**Density and mean nearest-neighbour distance for a set of elemental crystals**

This table contains density and mean nearest-neighbour distance of 9 elemental crystals. The values come from rVV10 calculations run in Quantum ESPRESSO.

| crystal | density (g/cm³) | mean nearest-neighbour distance (Å) |
|---|---|---|
| C (diamond) | 3.429 | 1.5575 |
| Be (P4_2/mnm) | 1.893 | 2.1458 |
| Be (bcc) | 1.937 | 2.1572 |
| Ge (Pm-3m) | 5.970 | 2.7235 |
| Mo (fcc) | 9.729 | 2.8504 |
| Li (bcc) | 0.580 | 2.9549 |
| Au (fcc) | 17.758 | 2.9643 |
| Bi (Pm-3m) | 9.753 | 3.2890 |
| Pb (bcc) | 10.655 | 3.4746 |

Where the density is higher, the mean nearest-neighbour distance is usually larger too. The tendency does not hold for C compared with Li. With density values of 3.429 g/cm³ and 0.580 g/cm³, their mean nearest-neighbour distances are 1.5575 Å and 2.9549 Å, so the mean nearest-neighbour distance of C is smaller. The mean nearest-neighbour distance ranges from 1.5575 Å for C to 3.4746 Å for Pb.